## Calculated ionisation energy, electron affinity and band gap for films that contain aluminium

For 11 films that contain aluminium, the table gives ionisation energy, electron affinity and band gap. Everything in it was computed with PBE+D3 in GPAW 26.7.0. The crystal structures were relaxed beforehand with a different method, PBEsol.

```json
[
  {"crystal": "AlGa2As2P(100)", "crystal structure": "I-4m2", "film": "5.9 Å", "ionisation energy (eV)": 5.204, "electron affinity (eV)": 4.96, "band gap (eV)": 0.247},
  {"crystal": "AlGaInP3(11-20)", "crystal structure": "P3m1", "film": "5.9 Å", "ionisation energy (eV)": 5.472, "electron affinity (eV)": 4.91, "band gap (eV)": 0.563},
  {"crystal": "AlAs(110)", "crystal structure": "zinc blende", "film": "10.0 Å", "ionisation energy (eV)": 5.324, "electron affinity (eV)": 4.57, "band gap (eV)": 0.750},
  {"crystal": "AlGa2P3(100)", "crystal structure": "I-4m2", "film": "7.7 Å", "ionisation energy (eV)": 5.521, "electron affinity (eV)": 4.24, "band gap (eV)": 1.276},
  {"crystal": "AlGaPN(010)", "crystal structure": "Cm", "film": "7.0 Å", "ionisation energy (eV)": 4.889, "electron affinity (eV)": 3.85, "band gap (eV)": 1.037},
  {"crystal": "AlP(11-20)", "crystal structure": "wurtzite", "film": "7.7 Å", "ionisation energy (eV)": 5.763, "electron affinity (eV)": 3.84, "band gap (eV)": 1.920},
  {"crystal": "AlInSbAs(11-20)", "crystal structure": "R3m", "film": "4.3 Å", "ionisation energy (eV)": 4.970, "electron affinity (eV)": 3.46, "band gap (eV)": 1.510},
  {"crystal": "GaAlN2(100)", "crystal structure": "Pmn2_1", "film": "9.4 Å", "ionisation energy (eV)": 5.872, "electron affinity (eV)": 3.38, "band gap (eV)": 2.493},
  {"crystal": "Li2AlGaO4(010)", "crystal structure": "C2/m", "film": "7.1 Å", "ionisation energy (eV)": 5.763, "electron affinity (eV)": 3.09, "band gap (eV)": 2.671},
  {"crystal": "AlN(10-10)", "crystal structure": "wurtzite", "film": "13.5 Å", "ionisation energy (eV)": 5.659, "electron affinity (eV)": 2.86, "band gap (eV)": 2.797},
  {"crystal": "KAlTe2(101)", "crystal structure": "I4/mcm", "film": "8.0 Å", "ionisation energy (eV)": 4.724, "electron affinity (eV)": 2.73, "band gap (eV)": 1.996}
]
```

- Of all the crystals listed, AlN(10-10) has the largest band gap and AlGa2As2P(100) the smallest band gap: 2.797 eV and 0.247 eV, respectively.
- Going up in band gap, the electron affinity mostly goes down: a larger band gap tends to come with a smaller electron affinity.
- A case that breaks the pattern is Li2AlGaO4(010). Its band gap is larger than that of KAlTe2(101) (2.671 eV vs. 1.996 eV), and still its electron affinity is larger, 3.09 eV against 2.73 eV for KAlTe2(101).
- For the 5 crystals that contain phosphorus, the mean band gap is 1.009 eV. For all the others it is 2.036 eV.